### Crystals of space group Pmmm that contain rhodium: density and lattice parameter a

Below you'll find density and lattice parameter a for 13 crystals of space group Pmmm that contain rhodium. These are calculated values (MACE-MPA-0, run in MACE 0.3.16). The mean atomic mass column comes straight from the formula, not from the calculations.

```
crystal      mean atomic mass (u)  density (g/cm³)  a (Å)
AlCo2Rh                     61.94             8.33  2.677
AlCuRh                      64.48             6.62  2.762
Nb2GaRh                     89.61             9.20  2.851
Al7Rh                       36.47             3.91  2.914
Al6CoRh3Ru2                 60.97             7.64  2.999
AlFePdRh                    73.04             8.67  3.015
Al6Cu5Rh                    48.54             6.10  3.089
InFe3Rh4                    86.75             9.85  3.104
PtRhO4                      60.33             8.99  3.188
Pt2RhIrO8                   67.77            10.06  3.206
AlFePtRh                    95.20            11.26  3.418
NbCoAgRh                    90.65            10.18  3.567
Lu2CoRhC2                   89.30             9.95  3.569
```

At the top end for density is AlFePtRh with 11.26 g/cm³. At the bottom is Al7Rh with 3.91 g/cm³. There is a general tendency for the density to be higher where the mean atomic mass is higher, with some exceptions. One exception is AlCuRh compared with PtRhO4: the mean atomic mass of AlCuRh is higher (64.48 u against 60.33 u), but its density is lower, at 6.62 g/cm³ against 8.99 g/cm³. The explanation for AlCuRh being less dense than PtRhO4, despite its heavier atoms, is space. Each atom in AlCuRh takes up 16.2 Å³, compared with 11.1 Å³ in PtRhO4, and density is mean atomic mass over volume per atom. For the 7 crystals that contain aluminium, the mean density is 7.50 g/cm³. For all the others it is 9.71 g/cm³. These results don't settle whether all of the crystals can be made. Some are known only from calculations.